Sheets that contain bismuth: layer spacing and minimum direct gap

For each of 9 sheets that contain bismuth the table gives layer spacing and minimum direct gap from LDA calculations run in CP2K 2026.2.

```
crystal	form	layer spacing (Å)	minimum direct gap (eV)
BiClO	2 layers	7.2422	2.88
YBiI6	2 layers	6.7196	2.85
BiI3	2 layers	6.7135	2.29
AlBiS3	2 layers	9.2392	0.63
YBiSe2S	2 layers	9.2766	0.63
Bi2TeSeS	2 layers	9.4904	0.53
SnBiSbTe4	2 layers	13.6349	0.40
Bi2Se2S	3 layers	9.2062	0.34
BiSb3Te3S3	2 layers	9.4801	0.28
```

The minimum direct gap is largest for BiClO (2.88 eV) and smallest for BiSb3Te3S3 (0.28 eV). Sorting by layer spacing roughly reverses the order by minimum direct gap, with smaller minimum direct gaps mostly among crystals of larger layer spacing. Not every pair fits. Although the layer spacing of BiClO is larger than that of BiI3 (7.2422 Å, 6.7135 Å), its minimum direct gap, 2.88 eV, is larger than the 2.29 eV of BiI3.